For each of 10 films with (001) faces, the table gives the ionisation energy, minimum direct gap and electron affinity as calculated with PBEsol in GPAW with local orbitals.

<table>
<tr><th>crystal</th><th>crystal structure</th><th>film</th><th>ionisation energy (eV)</th><th>minimum direct gap (eV)</th><th>electron affinity (eV)</th></tr>
<tr><td>SnTe(001)</td><td>rock salt</td><td>9.4 Å</td><td>4.087</td><td>0.2</td><td>3.837</td></tr>
<tr><td>PbSe(001)</td><td>rock salt</td><td>15.4 Å</td><td>4.324</td><td>0.6</td><td>3.730</td></tr>
<tr><td>PtP2(001)</td><td>Pa-3</td><td>5.7 Å</td><td>5.496</td><td>0.5</td><td>4.984</td></tr>
<tr><td>TiCu4S4(001)</td><td>I-42m</td><td>10.5 Å</td><td>5.628</td><td>1.3</td><td>4.759</td></tr>
<tr><td>MgS(001)</td><td>rock salt</td><td>10.4 Å</td><td>5.773</td><td>3.3</td><td>2.887</td></tr>
<tr><td>AgF(001)</td><td>rock salt</td><td>4.9 Å</td><td>5.855</td><td>1.2</td><td>5.657</td></tr>
<tr><td>ZrTiO4(001)</td><td>C2/m</td><td>13.0 Å</td><td>6.808</td><td>3.2</td><td>3.850</td></tr>
<tr><td>HfTiO4(001)</td><td>C2/m</td><td>12.9 Å</td><td>6.824</td><td>3.2</td><td>3.762</td></tr>
<tr><td>ZrO2(001)</td><td>Pnma</td><td>6.5 Å</td><td>6.848</td><td>3.6</td><td>3.479</td></tr>
<tr><td>TiO2(001)</td><td>C2/m</td><td>18.8 Å</td><td>7.039</td><td>2.7</td><td>4.604</td></tr>
</table>

The ionisation energy and the minimum direct gap broadly move together: crystals with a higher ionisation energy generally have a larger minimum direct gap. For TiO2(001) and MgS(001) the order is different: TiO2(001) has the higher ionisation energy (7.039 eV versus 5.773 eV), while its minimum direct gap (2.7 eV) is smaller than that of MgS(001) (3.3 eV). With ionisation energy values of 5.773 eV and 5.855 eV, MgS(001) and AgF(001) are nearly matched, while their minimum direct gap values of 3.3 eV and 1.2 eV are not. Values of minimum direct gap range from 0.2 eV for SnTe(001) to 3.6 eV for ZrO2(001).